## Tabulated mean nearest-neighbour distance, formation energy and density for crystals of three elements

In the table that follows, 11 crystals of three elements are listed together with their mean nearest-neighbour distance, formation energy and density, as calculated with SevenNet-0 in SevenNet. The mean atomic mass given in the table is not a result of the calculations but follows directly from the formula.

| crystal | structure | mean nearest-neighbour distance (Å) | formation energy (eV/atom) | density (g/cm³) | mean atomic mass (u) |
|---|---|---|---|---|---|
| MgTi2O4 | I4/mmm | 1.84 | -2.2384 | 4.13 | 26.29 |
| SnPbO3 | cubic perovskite | 2.23 | -1.3965 | 8.84 | 74.78 |
| Li2ClF | P4/mmm | 2.31 | -2.2499 | 2.15 | 17.08 |
| Ni4Si3Ge | P2_1/m | 2.31 | -0.4548 | 6.48 | 48.96 |
| MnCo2Si | Heusler | 2.44 | -0.4544 | 7.48 | 50.22 |
| Al4Co3Ni | Im-3m | 2.48 | -0.6437 | 6.07 | 42.93 |
| KMnP | P4/nmm | 2.62 | -0.4673 | 2.70 | 41.67 |
| Co3NiPd4 | R-3m | 2.65 | 0.0896 | 10.22 | 82.65 |
| LaAl3Ag | I4mm | 2.73 | -0.4408 | 5.11 | 65.55 |
| YAl3Te4 | I422 | 2.86 | -0.4468 | 5.10 | 85.03 |
| Pb4SeS3 | Pm-3m | 3.03 | -0.5439 | 7.48 | 125.49 |

- Among the crystals listed, Pb4SeS3 has the largest mean nearest-neighbour distance, at 3.03 Å, whereas the smallest mean nearest-neighbour distance, 1.84 Å, belongs to MgTi2O4.
- The mean atomic mass tends to be higher where the mean nearest-neighbour distance is larger.
- Comparison of KMnP with SnPbO3 shows a departure from this pattern. The mean nearest-neighbour distance of KMnP is larger (2.62 Å compared with 2.23 Å), whereas its mean atomic mass is lower (41.67 u compared with 74.78 u).